### Films that contain zinc: band gap, work function, mean nearest-neighbour distance and density of states near the Fermi level

Below are 7 films that contain zinc with their band gap, work function, mean nearest-neighbour distance and density of states near the Fermi level, all calculated with PBEsol using the unnamed code.

<table>
<tr><th>crystal</th><th>crystal structure</th><th>film</th><th>band gap (eV)</th><th>work function (eV)</th><th>mean nearest-neighbour distance (Å)</th><th>DOS within 0.2 eV of the Fermi level (states/eV per atom)</th></tr>
<tr><td>ScZnPd(100)</td><td>Cmcm</td><td>8.5 Å</td><td>0.0</td><td>4.07</td><td>2.63</td><td>0.738</td></tr>
<tr><td>Zn2NiCu(110)</td><td>Pmmm</td><td>10.4 Å</td><td>0.0</td><td>4.83</td><td>2.49</td><td>0.435</td></tr>
<tr><td>Li3ZnGa2(010)</td><td>–</td><td>9 Å, Zn at the surface</td><td>0.0</td><td>4.24</td><td>2.62</td><td>0.427</td></tr>
<tr><td>MgZnCuO3(11-20)</td><td>P3m1</td><td>8.0 Å</td><td>0.0</td><td>4.91</td><td>1.89</td><td>0.387</td></tr>
<tr><td>Zn2Al7(10-10)</td><td>P-31m</td><td>8.5 Å</td><td>0.0</td><td>3.93</td><td>2.70</td><td>0.322</td></tr>
<tr><td>Mn2ZnO6(10-10)</td><td>P-31m</td><td>12.4 Å</td><td>0.0</td><td>6.99</td><td>1.76</td><td>0.302</td></tr>
<tr><td>Zn5Au(10-10)</td><td>P-62m</td><td>12.4 Å</td><td>0.0</td><td>3.93</td><td>2.61</td><td>0.244</td></tr>
</table>

As a tendency, the work function is smaller where the mean nearest-neighbour distance is larger. ScZnPd(100) breaks this tendency: its mean nearest-neighbour distance is larger than that of Zn5Au(10-10) (2.63 Å against 2.61 Å), yet its work function is larger (4.07 eV against 3.93 eV). The mean nearest-neighbour distance ranges from 1.76 Å for Mn2ZnO6(10-10) to 2.70 Å for Zn2Al7(10-10).